We calculated the mean nearest-neighbour distance, effective electron mass and band gap of 6 crystals of three elements with PBE+D3(BJ) in VASP, and the results are listed below. The mean atomic mass is fixed by the formula, so it is not a calculated result like the rest.

```
crystal  structure  mean nearest-neighbour distance (Å)  electron mass (mₑ)  band gap (eV)  mean atomic mass (u)
MgB2F8       P-3m1                                 1.46                0.64            8.2                 17.99
AlIn3O6         R3                                 2.00                0.20            1.7                 46.74
LiBiO2        P4mm                                 2.05                0.61            1.5                 61.98
CdB2I8       P-3m1                                 2.32                0.71            0.6                104.48
ZrSnSe4       P3m1                                 2.71                0.43            0.3                 87.64
CaCdBr4       P2/m                                 2.83                0.37            3.0                 78.68
```

The mean atomic mass and the band gap mostly pull in opposite directions here: a higher mean atomic mass usually comes with a smaller band gap. Not all crystals follow this pattern. The mean atomic mass is higher for CdB2I8 (104.48 u) than for ZrSnSe4 (87.64 u), whereas the band gap of CdB2I8 (0.6 eV) is larger than that of ZrSnSe4 (0.3 eV). Of all the crystals in the table, MgB2F8 has the largest band gap at 8.2 eV, while ZrSnSe4 has the smallest band gap at 0.3 eV.